Minimum optical phonon frequency and shear modulus of selected crystals of two elements

Calculated values of minimum optical phonon frequency and shear modulus are tabulated for 12 crystals of two elements. The method is EAM and the program LAMMPS.

```
crystal,structure,min. optical phonon at Γ (cm⁻¹),shear modulus (GPa)
Co3Au,Cu3Au type,137,53
Fe2Ni5,R-3m,58,77
NiMo2,I4/mcm,152,128
Fe5Mo3,Im-3m,123,89
AlMo3,Immm,137,78
Au3Pd2,C2/m,66,35
Fe3Cu5,Pmm2,90,38
Cu3Pb,R-3m,34,28
Al4Cu,R-3m,72,32
Ni3Au2,R-3m,40,35
Al5Ag3,Amm2,74,29
Fe3Au,Cu3Au type,125,41
```

NiMo2 has the highest minimum optical phonon frequency in the table (152 cm⁻¹) and Cu3Pb the lowest (34 cm⁻¹). On the whole, the minimum optical phonon frequency is higher where the shear modulus is higher.

Compare Fe2Ni5 with Fe3Cu5: the shear modulus is 77 GPa and 38 GPa respectively, so Fe2Ni5 has the higher shear modulus, yet its minimum optical phonon frequency is lower (58 cm⁻¹ against 90 cm⁻¹). Fe5Mo3 and Co3Au are a further exception. Fe5Mo3 has the higher shear modulus (89 GPa against 53 GPa), yet its minimum optical phonon frequency of 123 cm⁻¹ is lower than that of Co3Au, which is 137 cm⁻¹. Averaged over the 3 crystals that contain molybdenum, the minimum optical phonon frequency is 137 cm⁻¹, against 77 cm⁻¹ for the rest.